**Computed minimum direct gaps: crystals that contain tungsten**

We calculated the minimum direct gaps for 7 crystals that contain tungsten and collected the results in the table below. The method was PBE, and the program was FLEUR MaX-R8.1. As a first step, done beforehand, the crystal structures had been relaxed with PBE+D3(BJ). Unlike the other columns, the mean atomic mass needed no calculation. We worked it out from the formula.

| crystal | structure | minimum direct gap (eV) | mean atomic mass (u) |
|---|---|---|---|
| WMoSe4 | Pmmn | 1.06 | 99 |
| WTeS | C2/m | 1.10 | 114 |
| WMo3Se8 | P-6m2 | 1.37 | 92 |
| WMoS4 | P-3m1 | 1.53 | 68 |
| WMoS4 | P-6m2 | 1.55 | 68 |
| WMoS4 | Cm | 1.58 | 68 |
| WS2 | P6_3/mmc | 1.84 | 83 |

When we sorted the crystals by minimum direct gap, the mean atomic mass mostly went the other way: where the minimum direct gap was larger, the mean atomic mass was usually lower. The trend breaks for WS2 and WMoS4 (P-3m1). Although the minimum direct gap of WS2 is larger (1.84 eV, compared with 1.53 eV for WMoS4 (P-3m1)), the mean atomic mass of WS2 is higher (83 u, compared with 68 u). Looking down the minimum direct gap column, we found the largest value for WS2 (1.84 eV) and the smallest for WMoSe4 (1.06 eV).